## Calculated width of the top valence band, band gap and bulk modulus of crystals that contain oxygen

This memo collects calculated width of the top valence band, band gap and bulk modulus for 10 crystals that contain oxygen. The calculations were run with PBEsol in the unnamed code.

```json
[
  {"crystal": "MgAl2O4", "structure": "spinel", "top valence band width (eV)": 0.3, "band gap (eV)": 5.2, "bulk modulus (GPa)": 190},
  {"crystal": "LiNbO3", "structure": "R-3c", "top valence band width (eV)": 0.4, "band gap (eV)": 2.6, "bulk modulus (GPa)": 152},
  {"crystal": "InGaZnO4", "structure": "R3m", "top valence band width (eV)": 0.5, "band gap (eV)": 1.2, "bulk modulus (GPa)": 172},
  {"crystal": "TeO2", "structure": "P2_12_12_1", "top valence band width (eV)": 0.6, "band gap (eV)": 3.0, "bulk modulus (GPa)": 24},
  {"crystal": "SrZrO3", "structure": "P4mm", "top valence band width (eV)": 0.8, "band gap (eV)": 3.4, "bulk modulus (GPa)": 144},
  {"crystal": "SrZrO3", "structure": "cubic perovskite", "top valence band width (eV)": 0.9, "band gap (eV)": 3.3, "bulk modulus (GPa)": 165},
  {"crystal": "YOF", "structure": "P4/nmm", "top valence band width (eV)": 1.0, "band gap (eV)": 5.0, "bulk modulus (GPa)": 135},
  {"crystal": "Li2O2", "structure": "P6_3/mmc", "top valence band width (eV)": 1.3, "band gap (eV)": 2.2, "bulk modulus (GPa)": 76},
  {"crystal": "PbTiO3", "structure": "cubic perovskite", "top valence band width (eV)": 1.3, "band gap (eV)": 1.6, "bulk modulus (GPa)": 190},
  {"crystal": "WO3", "structure": "Cmcm", "top valence band width (eV)": 1.4, "band gap (eV)": 1.4, "bulk modulus (GPa)": 162}
]
```

No consistent pattern links the width of the top valence band to the bulk modulus here.